The table below lists Young's modulus and minimum optical phonon frequency for 17 crystals that contain iron. All values were calculated with SevenNet-l3i5 in SevenNet.

| crystal | Young's modulus (GPa) | min. optical phonon at Γ (cm⁻¹) |
|---|---|---|
| MnFeNi (I4mm) | 289 | 196.0 |
| FeCo2Ni (P4/mmm) | 334 | 154.1 |
| CrFeCo6Si8 (R3) | 199 | 131.4 |
| FeCoNiSi6 (Imm2) | 87 | 109.7 |
| Fe2RuSn (F-43m) | 40 | 103.0 |
| Gd2MnFeSi2 (P-4m2) | 109 | 98.5 |
| ZrHfFe2Si2 (P-62m) | 139 | 84.2 |
| VFeIrGe (F-43m) | 136 | 82.8 |
| MnFe2CoB2 (Cmm2) | 269 | 82.7 |
| Fe4Ni3 (Immm) | 130 | 76.0 |
| Sr3Fe2CoO6 (P4/mmm) | 120 | 74.4 |
| HfFe2W (P4/mmm) | 118 | 63.9 |
| V2FeRu (P4/mmm) | 148 | 62.5 |
| Fe3Ni3Pt2 (P-4m2) | 139 | 39.0 |
| FeCo2Pt (Cm) | 167 | 38.6 |
| FePt5 (P-3m1) | 185 | 33.0 |
| SrCaFe2O6 (P4/mmm) | 158 | -62.2 |

In this table the minimum optical phonon frequency and the Young's modulus show no clear relation.

Negative frequencies in the table are imaginary frequencies. They show that the structure is not stable in this form. Not every crystal here is known to be possible to make. Some exist only on paper. Calculations of this kind do not settle that.